Point defects in crystals that contain tungsten: density of states near the Fermi level, maximum atomic spin moment and change in volume per atom

The table below lists the density of states near the Fermi level, maximum atomic spin moment and change in volume per atom of 6 point defects in crystals that contain tungsten, all calculated with PBEsol in VASP.

```
crystal   crystal structure                      defect  DOS within 0.4 eV of the Fermi level (states/eV per atom)  max. spin moment of an atom (μB)  change in volume (%)
TaCo6W                P-6m2                    5.56% Pt                                                      0.879                              0.26                 2.205
VWN2                  P-6m2                    16.7% Co                                                      0.433                              1.00                 0.149
Al5CuWMo             P4/mmm  Mn-doped, cell of 32 atoms                                                      0.216                              1.63                -0.987
TaW                    Cmmm                      25% Fe                                                      0.695                              1.06                -3.494
WN                 P6_3/mmc  Mn-doped, cell of 32 atoms                                                      0.369                              2.93                -0.730
RbKWCl6               F-43m   V-doped, cell of 36 atoms                                                      0.721                              1.78                 0.996
```

If we order the crystals by change in volume per atom, the density of states near the Fermi level mostly increases along the list as well. Not every pair follows this. Although Mn-doped WN has a larger change in volume per atom than TaW with 25% Fe (-0.730 % against -3.494 %), its density of states near the Fermi level is lower (0.369 states/eV per atom against 0.695 states/eV per atom). The change in volume per atom ranges from -3.494 % for TaW with 25% Fe up to 2.205 % for TaCo6W with 5.56% Pt.